Please find below the volume per atom and band gap of 11 crystals of space group P-43m, which I calculated with optB88-vdW in SIESTA 5.4.2. The mean atomic mass in the table is not a result of the calculations. It follows directly from the formula.

| crystal | volume per atom (Å³) | mean atomic mass (u) | band gap (eV) |
|---|---|---|---|
| Al3InSb4 | 31.9 | 85.35 | 0.789 |
| VCu3Se4 | 22.0 | 69.68 | 0.820 |
| Al3InAs4 | 25.1 | 61.93 | 1.212 |
| Ge5C3 | 15.2 | 49.90 | 0.000 |
| Ga4P3N | 18.7 | 48.23 | 0.000 |
| VCu3S4 | 19.7 | 46.23 | 1.027 |
| MgZn3S4 | 21.2 | 43.59 | 2.331 |
| Al3InP4 | 22.5 | 39.96 | 1.805 |
| Be4Se3S | 16.7 | 38.13 | 2.925 |
| Al3InN4 | 11.9 | 31.47 | 2.552 |
| Si5C3 | 13.1 | 22.06 | 0.000 |

Crystals with a higher mean atomic mass tend, on the whole, to have a larger volume per atom as well. For Ge5C3 and Al3InP4 the tendency is reversed. The mean atomic mass is 49.90 u for Ge5C3 and 39.96 u for Al3InP4, while the volume per atom is 15.2 Å³ and 22.5 Å³, so that the volume per atom of Ge5C3 is smaller despite its higher mean atomic mass. The volume per atom is largest for Al3InSb4 and smallest for Al3InN4, at 31.9 Å³ and 11.9 Å³.